# Crystals of space group C2/m: maximum zone-centre phonon frequency without LO shift, formation energy and minimum optical phonon frequency

We calculated the maximum zone-centre phonon frequency without LO shift, formation energy and minimum optical phonon frequency of 9 crystals of space group C2/m with PBE, using VASP 6.6.1. The results are given in the table.

| crystal | max. phonon at Γ, no LO shift (cm⁻¹) | formation energy (eV/atom) | min. optical phonon at Γ (cm⁻¹) |
|---|---|---|---|
| Na2LiCo3O6 | 578.64 | -1.371 | 122.1 |
| NiBi2 | 203.28 | -0.047 | 55.2 |
| Sc2AlGaN4 | 644.83 | -1.198 | 137.3 |
| CdSnO3 | 626.36 | -1.349 | 65.1 |
| Bi4PClO4 | 467.14 | -0.920 | -30.2 |
| Na4CuAuP2 | 338.66 | -0.445 | 72.4 |
| In2Ni3Sb2 | 210.87 | -0.191 | 85.2 |
| LuYSi2O7 | 1062.85 | -3.273 | 63.5 |
| Sc3AlIn2N6 | 630.40 | -0.960 | 111.1 |

In general, a higher formation energy goes with a lower maximum zone-centre phonon frequency without LO shift, with some exceptions. An exception is Sc2AlGaN4. Its formation energy is higher than that of Na2LiCo3O6 (-1.198 eV/atom against -1.371 eV/atom), but its maximum zone-centre phonon frequency without LO shift is higher: 644.83 cm⁻¹ against 578.64 cm⁻¹. NiBi2 has the highest formation energy, at -0.047 eV/atom, and LuYSi2O7 the lowest, at -3.273 eV/atom. The 4 crystals that contain oxygen have a mean formation energy of -1.728 eV/atom. The others have a mean of -0.568 eV/atom. Negative values in the table denote imaginary phonon frequencies. An imaginary frequency shows that the structure is not stable in this form. The calculations say nothing about whether each of these crystals can be made. Some are known only on paper.